**Maximum gap near the Fermi level, change in volume per atom and distance to the site's neighbours in point defects in crystals that contain barium, computed values**

Below are maximum gap near the Fermi level, change in volume per atom and distance to the site's neighbours for 9 point defects in crystals that contain barium. All numbers come from HSE06 calculations run in the unnamed plane-wave code.

\begin{tabular}{lrrrrr}
\hline
crystal & crystal structure & defect & max. gap near the Fermi level (eV) & change in volume (\%) & mean distance to neighbours (Å) \\
\hline
BaSi2 & Pnma & Na-doped, cell of 24 atoms & 0.35 & 0.99 & 2.98 \\
BaYAgTe3 & Cmcm & Sr-doped, cell of 36 atoms & 1.41 & -0.77 & 3.66 \\
BaYCuS3 & Cmcm & Zn-doped, cell of 36 atoms & 2.11 & 0.51 & 2.34 \\
BaLa2PdO5 & P4/mbm & Cl-doped, cell of 36 atoms & 2.32 & 3.82 & 2.33 \\
BaAl2Se2S2 & Cccm & 6.25\% As & 2.48 & 0.12 & 2.46 \\
Ba2CuO2F & R-3m & Mg-doped, cell of 42 atoms & 2.53 & 0.58 & 1.87 \\
BaNiO3 & P6\_3mc & Pt-doped, cell of 30 atoms & 3.02 & 2.87 & 2.00 \\
BaSc2Se4O12 & P-1 & Fe-doped, cell of 38 atoms & 3.03 & -1.16 & 1.72 \\
BaTiO3 & R3m & 25\% Si & 4.61 & 4.82 & 2.09 \\
\hline
\end{tabular}

Broadly, where the distance to the site's neighbours is larger, the maximum gap near the Fermi level is smaller. BaTiO3 with 25% Si and Mg-doped Ba2CuO2F go against this: BaTiO3 with 25% Si has the larger distance to the site's neighbours (2.09 Å against 1.87 Å), yet its maximum gap near the Fermi level is larger, 4.61 eV against 2.53 eV. Between Na-doped BaSi2 (0.35 eV) and BaTiO3 with 25% Si (4.61 eV) lies the whole spread of maximum gap near the Fermi level in this table.